Listed: distance to the site's neighbours, substitution energy and change in volume per atom of 10 aluminium-doped crystals. All values were calculated with PBEsol in GPAW.

| crystal | crystal structure | defect | mean distance to neighbours (Å) | substitution energy (eV) | change in volume (%) |
|---|---|---|---|---|---|
| ZnSiH2O4 | Pm | Al-doped, cell of 32 atoms | 1.93 | 0.465 | 0.630 |
| Zn3P2S8 | P-4n2 | Al-doped, cell of 26 atoms | 2.28 | 0.831 | −0.311 |
| ZnS | P6_3mc | Al-doped, cell of 36 atoms | 2.29 | 1.168 | 1.147 |
| ZnCd3Se4 | P-43m | Al-doped, cell of 32 atoms | 2.44 | 0.343 | 1.284 |
| Si2Sn | I-4m2 | Al-doped, cell of 30 atoms | 2.44 | 0.345 | −1.104 |
| SiGe | Imm2 | Al-doped, cell of 30 atoms | 2.45 | 0.647 | 0.833 |
| SiGe9 | I-4m2 | Al-doped, cell of 30 atoms | 2.46 | 0.438 | 0.327 |
| Si2Ge3Sn | Pmn2_1 | Al-doped, cell of 24 atoms | 2.46 | 0.205 | 0.968 |
| Ge | R-3 | Al-doped, cell of 32 atoms | 2.51 | 0.174 | −0.160 |
| Ge3TeSeS | P3m1 | Al-doped, cell of 24 atoms | 2.60 | −0.425 | −1.401 |

Distance to the site's neighbours: maximum for Al-doped Ge3TeSeS (2.60 Å), minimum for Al-doped ZnSiH2O4 (1.93 Å). The substitution energy and the distance to the site's neighbours tend to move in opposite directions. Al-doped ZnS and Al-doped ZnSiH2O4 run against this. Al-doped ZnS has the higher substitution energy (1.168 eV against 0.465 eV), but its distance to the site's neighbours, 2.29 Å, is larger than the 1.93 Å of Al-doped ZnSiH2O4. The tendency is also not followed by Al-doped SiGe9 when compared with Al-doped ZnCd3Se4. Although a higher substitution energy is recorded for Al-doped SiGe9 (0.438 eV, against 0.343 eV for Al-doped ZnCd3Se4), its distance to the site's neighbours of 2.46 Å is larger than that of Al-doped ZnCd3Se4, which is 2.44 Å. Split by whether they contain zinc, the crystals give mean distances to the site's neighbours of 2.23 Å (4 crystals) and 2.49 Å (the rest). Only neutral defects were considered, and atoms were taken as exchanged with the pure elements.